Listed here are 9 crystals of space group Pmm2 together with their density and mean nearest-neighbour distance, each obtained from a GFN1-xTB calculation in tblite 0.8.0.

| crystal | density (g/cm³) | mean nearest-neighbour distance (Å) |
|---|---|---|
| Al5GaP6 | 2.50 | 2.40 |
| Al6SbP5 | 2.77 | 2.39 |
| Al5GaAsP5 | 2.79 | 2.40 |
| Al3InAsP3 | 3.34 | 2.42 |
| AlGaIn2P4 | 3.92 | 2.44 |
| Al5GaAs6 | 4.11 | 2.42 |
| AlIn3SbP3 | 4.61 | 2.53 |
| AlGa3SbAs3 | 4.92 | 2.49 |
| Ga5InAs6 | 5.23 | 2.48 |

The density and the mean nearest-neighbour distance tend to rise together: a higher density usually comes with a larger mean nearest-neighbour distance. For Ga5InAs6 (density 5.23 g/cm³, mean nearest-neighbour distance 2.48 Å) and AlIn3SbP3 (density 4.61 g/cm³, mean nearest-neighbour distance 2.53 Å), the tendency fails: the higher density belongs to Ga5InAs6, yet its mean nearest-neighbour distance is smaller.

Calculations of this kind do not show whether all of these crystals can be made, and some of them exist only on paper.